## Elemental crystals: density of states near the Fermi level, elastic constant C12 and Young's modulus

Each row holds one of 9 elemental crystals, together with its density of states near the Fermi level, elastic constant C12 and Young's modulus. The values come from PW91 calculations run in GPAW 26.7.0.

| crystal | structure | DOS within 0.2 eV of the Fermi level (states/eV per atom) | C12 (GPa) | Young's modulus (GPa) |
|---|---|---|---|---|
| Ti | fcc | 1.7 | 98.90 | 93.8 |
| Mo | bcc | 0.6 | 159.87 | 299.5 |
| Sn | diamond | 0.1 | 27.16 | 52.1 |
| Nb | bcc | 1.5 | 135.21 | 66.2 |
| Rh | fcc | 1.4 | 178.79 | 368.4 |
| Fe | bcc | 1.0 | 154.02 | 220.9 |
| Ir | fcc | 0.9 | 229.74 | 542.2 |
| Ta | bcc | 1.4 | 161.44 | 169.0 |
| Au | fcc | 0.3 | 131.92 | 51.9 |

The highest density of states near the Fermi level in the table belongs to Ti, at 1.7 states/eV per atom, and the lowest to Sn, at 0.1 states/eV per atom. In this table, density of states near the Fermi level and Young's modulus show no clear relation.